The distance to the site's neighbours and maximum gap near the Fermi level of lead-doped crystals from calculation

The following table gives 11 lead-doped crystals together with their distance to the site's neighbours and maximum gap near the Fermi level, as obtained from r2SCAN+rVV10 calculations run in VASP.

| crystal | crystal structure | defect | mean distance to neighbours (Å) | max. gap near the Fermi level (eV) |
|---|---|---|---|---|
| Al3GaO6 | R3 | Pb-doped, cell of 40 atoms | 2.24 | 2.3 |
| Li3Sb | P6_3/mmc | Pb-doped, cell of 24 atoms | 3.13 | 1.0 |
| HgSe | P3_221 | Pb-doped, cell of 24 atoms | 2.98 | 0.8 |
| GeSb4Te7 | P-3m1 | Pb-doped, cell of 48 atoms | 3.17 | 0.2 |
| ScBi2SbTe6 | – | Pb-doped, sheet, cell of 20 atoms | 3.20 | 1.1 |
| GeBiSbSe4 | R3m | Pb-doped, cell of 28 atoms | 2.99 | 0.4 |
| GeBi4Se7 | P-3m1 | Pb-doped, cell of 36 atoms | 3.02 | 0.4 |
| GeBiSbS4 | R3m | Pb-doped, cell of 28 atoms | 2.90 | 0.5 |
| CsCuO | Cmcm | Pb-doped, cell of 36 atoms | 2.26 | 0.5 |
| HfSe2 | CdI2 type | Pb-doped, cell of 27 atoms | 2.83 | 0.7 |
| GeBi4Te7 | P-3m1 | Pb-doped, cell of 36 atoms | 3.21 | 0.6 |

The maximum gap near the Fermi level ranges from 0.2 eV for Pb-doped GeSb4Te7 up to 2.3 eV for Pb-doped Al3GaO6. If you compare the distance to the site's neighbours with the maximum gap near the Fermi level crystal by crystal, no clear trend appears. Taking the mean maximum gap near the Fermi level of the 5 crystals that contain germanium gives 0.4 eV, and the same mean for all the others gives 1.1 eV.